Table of band gaps for crystals of space group Cmmm that contain oxygen

The following table gives calculated values for 8 crystals of space group Cmmm that contain oxygen: the band gaps, obtained with MS2 in VASP. The geometry of each crystal was taken from a previous relaxation with PBE. The mean atomic mass is simply worked out from the formula, not obtained from the calculations.

```
crystal  mean atomic mass (u)  band gap (eV)
HfSiO4                     45          2.000
HfGeO4                     53          1.754
ZrGeO4                     38          1.587
TiGeO4                     31          1.569
VGeO4                      31          0.000
CrW2O9                     47          0.000
W3O8                       62          0.000
TiSO                       32          0.000
```

Comparing the mean atomic mass with the band gap, no clear pattern appears in these data. Along the series TiGeO4 1.569 eV, ZrGeO4 1.587 eV, HfGeO4 1.754 eV, where one element moves down its group, the band gap rises at each step.